# Surface energy and mean nearest-neighbour distance for a set of films that contain magnesium

The table below lists surface energy and mean nearest-neighbour distance for 16 films that contain magnesium. All values were calculated with rigid-ion Morse in LAMMPS 22 Jul 2025.

| crystal | crystal structure | film | surface energy (J/m²) | mean nearest-neighbour distance (Å) |
|---|---|---|---|---|
| MgSiO3(100) | C2/m | 18.8 Å | 0.89 | 1.70 |
| MgZnO2(010) | Pmmn | 8.5 Å | 1.06 | 2.09 |
| Mg3ZnO4(100) | I4/mmm | 6.4 Å | 1.08 | 2.10 |
| Mg4ZnO5(110) | I4/mmm | 6.3 Å | 1.09 | 2.10 |
| MgZn3O4(11-20) | P3m1 | 8.2 Å | 1.27 | 1.94 |
| MgZn5O6(10-10) | P31m | 9.7 Å | 1.28 | 1.94 |
| MgO(110) | zinc blende | 21.2 Å | 1.28 | 1.97 |
| MgZn2O3(11-20) | P3m1 | 8.1 Å | 1.28 | 1.93 |
| Li2MgZrO4(100) | I-4m2 | 8.4 Å | 1.35 | 2.06 |
| MgGeO3(001) | C2/c | 10.3 Å | 1.56 | 1.76 |
| Mg4Zn3O7(001) | C2/m | 13.4 Å | 1.59 | 2.05 |
| MgZn4O5(100) | I-4 | 14.4 Å | 2.00 | 1.95 |
| MgNiO2(11-20) | R-3m | 9.0 Å | 2.04 | 2.05 |
| Mg5ZnO6(100) | C2/m | 4.5 Å | 2.04 | 2.06 |
| MgTiO3(0001) | R-3 | 18.7 Å | 2.23 | 1.89 |
| Mg4NiO5(100) | C2/m | 12.8 Å | 2.86 | 2.02 |

Here the mean nearest-neighbour distance and the surface energy appear largely unrelated. The surface energy ranges from 0.89 J/m² for MgSiO3(100) to 2.86 J/m² for Mg4NiO5(100).